The table lists 14 crystals of space group Cm with their formation energies, calculated with PBEsol in GPAW. Only the mean atomic mass is taken from the formula. The other values are calculated. These results say nothing about whether each crystal can be made. Several exist only as calculated structures.

| crystal | formation energy (eV/atom) | mean atomic mass (u) |
|---|---|---|
| ZrHfW2N4O4 | -1.74 | 63.12 |
| Pt3TeSe4S | -0.40 | 117.86 |
| Al2GaAu3S6 | -0.39 | 75.58 |
| Co4SiGe3 | -0.36 | 60.21 |
| ZrW3Si5 | -0.31 | 87.02 |
| Al2GaAu3Se6 | -0.29 | 99.04 |
| AlIn2As3 | -0.26 | 80.23 |
| Al2GaAu3Te6 | -0.16 | 123.35 |
| GeSnBi2Te5 | -0.14 | 138.59 |
| Mn2PCl | -0.12 | 44.08 |
| Ti3Si3C5 | -0.07 | 26.17 |
| Si2GeSn | 0.10 | 61.88 |
| SnPb | 0.17 | 162.95 |
| Si4Ge3Sn2C3 | 0.45 | 50.31 |

The formation energy ranges from -1.74 eV/atom for ZrHfW2N4O4 to 0.45 eV/atom for Si4Ge3Sn2C3. In this table, the formation energy and the mean atomic mass show no clear relation. The 4 crystals that contain tin have a mean formation energy of 0.15 eV/atom, the others one of -0.41 eV/atom.